Computed bulk modulus, Poisson's ratio, density and linear thermal expansion coefficient at 300 K for a set of crystals that contain nitrogen

For each of 12 crystals that contain nitrogen, the bulk modulus, Poisson's ratio, density and linear thermal expansion coefficient at 300 K were calculated using PET-OMAD-S as implemented in UPET 0.3.1, and the results are collected in the following table.

```
crystal            bulk modulus (GPa)  Poisson's ratio  density (g/cm³)  linear thermal expansion at 300 K (×10⁻⁶/K)
Al6As5N (P31m)                     79             0.28            3.784                                         4.62
Ga4As3N (P-43m)                    82             0.27            5.539                                         5.21
Al4As3N (P-43m)                    89             0.29            3.791                                         3.57
Ga4P3N (P-43m)                     95             0.26            4.550                                         4.84
Li4Zn4PN3 (P-43m)                 101             0.22            4.590                                        18.62
Ga4PN3 (P-43m)                    141             0.27            5.476                                         5.81
In3BN4 (P-43m)                    170             0.28            6.879                                         4.62
B4As3N (P-43m)                    173             0.19            5.111                                         4.44
ScAl3N4 (Cm)                      175             0.31            3.331                                         3.34
ScHf3N4 (Pm-3m)                   242             0.22           11.721                                         5.90
TaN (NiAs type)                   320             0.25           15.220                                         4.90
AlB5N6 (P31m)                     329             0.18            3.488                                         2.07
```

As a rule, though not in every case, the density is higher for crystals whose linear thermal expansion coefficient at 300 K is larger. Li4Zn4PN3 and In3BN4 depart from this trend: Li4Zn4PN3 has the larger linear thermal expansion coefficient at 300 K (18.62 ×10⁻⁶/K against 4.62 ×10⁻⁶/K), yet its density is lower (4.590 g/cm³ against 6.879 g/cm³).